## Films with (001) faces: work function, density of states near the Fermi level, surface energy and mean nearest-neighbour distance

The table below lists the work function, density of states near the Fermi level, surface energy and mean nearest-neighbour distance of 7 films with (001) faces, calculated with PBEsol in Quantum ESPRESSO 7.5.

| crystal | crystal structure | film | work function (eV) | DOS within 0.2 eV of the Fermi level (states/eV per atom) | surface energy (J/m²) | mean nearest-neighbour distance (Å) |
|---|---|---|---|---|---|---|
| MnAl2ReSn2(001) | P-4m2 | 6.1 Å | 4.63 | 0.5 | 1.037 | 2.66 |
| Y(001) | fcc | 7.5 Å | 2.93 | 2.4 | 1.087 | 3.43 |
| NiSi(001) | P2_13 | 6.7 Å | 4.68 | 0.4 | 1.119 | 2.30 |
| CrAl2FeGe2(001) | P-4m2 | 5.7 Å | 4.47 | 0.7 | 1.481 | 2.56 |
| Zr2HfN3(001) | I4/mmm | 6.8 Å | 2.14 | 0.3 | 1.660 | 2.21 |
| Ni(001) | fcc | 5.2 Å | 5.01 | 1.6 | 2.677 | 2.41 |
| Ru(001) | fcc | 16.9 Å | 5.00 | 1.3 | 3.375 | 2.61 |

Among these crystals, the largest mean nearest-neighbour distance belongs to Y(001), at 3.43 Å, and the smallest to Zr2HfN3(001), at 2.21 Å. Where the density of states near the Fermi level is higher, the mean nearest-neighbour distance is in most cases larger too. For Ni(001) and MnAl2ReSn2(001), the tendency is reversed. Although Ni(001) has the higher density of states near the Fermi level (1.6 states/eV per atom against 0.5 states/eV per atom), its mean nearest-neighbour distance of 2.41 Å is smaller than that of MnAl2ReSn2(001), 2.66 Å.